Minimum optical phonon frequency, formation energy, maximum zone-centre phonon frequency without LO shift and mean nearest-neighbour distance for crystals of space group F-43m

The values in the table are not measured but calculated: minimum optical phonon frequency, formation energy, maximum zone-centre phonon frequency without LO shift and mean nearest-neighbour distance for 12 crystals of space group F-43m, obtained with MACE-MPA-0 in MACE 0.3.16.

\begin{tabular}{lrrrr}
\hline
crystal & min. optical phonon at Γ (cm⁻¹) & formation energy (eV/atom) & max. phonon at Γ, no LO shift (cm⁻¹) & mean nearest-neighbour distance (Å) \\
\hline
K2MgSnO4 & -168.40 & -1.82 & 814.26 & 2.37 \\
K2MgPbO4 & -167.22 & -1.49 & 780.18 & 2.40 \\
FeMo4Se8 & 52.71 & -0.49 & 312.26 & 2.45 \\
TiNbCo4 & 69.99 & -0.23 & 344.86 & 2.51 \\
ZnGaAgPt & 77.22 & -0.16 & 154.57 & 2.74 \\
TaAlNiAg & 97.24 & 0.00 & 248.50 & 2.70 \\
AgPd2Sn & 108.11 & -0.26 & 154.24 & 2.83 \\
Ni2PdSn & 123.85 & -0.19 & 187.02 & 2.65 \\
KSrNbPO6 & 144.41 & -2.34 & 656.04 & 1.99 \\
ZnCoRuGe & 171.01 & -0.15 & 204.62 & 2.56 \\
FeCoIrSi & 171.46 & -0.31 & 280.37 & 2.53 \\
MnAlNiSi & 194.73 & -0.37 & 311.03 & 2.46 \\
\hline
\end{tabular}

On the whole, a larger mean nearest-neighbour distance goes with a higher formation energy in this table. A case that runs against it is AgPd2Sn, whose mean nearest-neighbour distance of 2.83 Å exceeds the 2.56 Å of ZnCoRuGe, while its formation energy of -0.26 eV/atom is lower than the value for ZnCoRuGe, -0.15 eV/atom. The formation energy ranges from -2.34 eV/atom for KSrNbPO6 up to 0.00 eV/atom for TaAlNiAg.

Look at the phonon frequencies listed in the table. Any value printed with a minus sign is really an imaginary frequency, and its presence means the structure is not stable in the form given. Whether all of these crystals can be made is not something such calculations reveal. Some have only been studied on paper.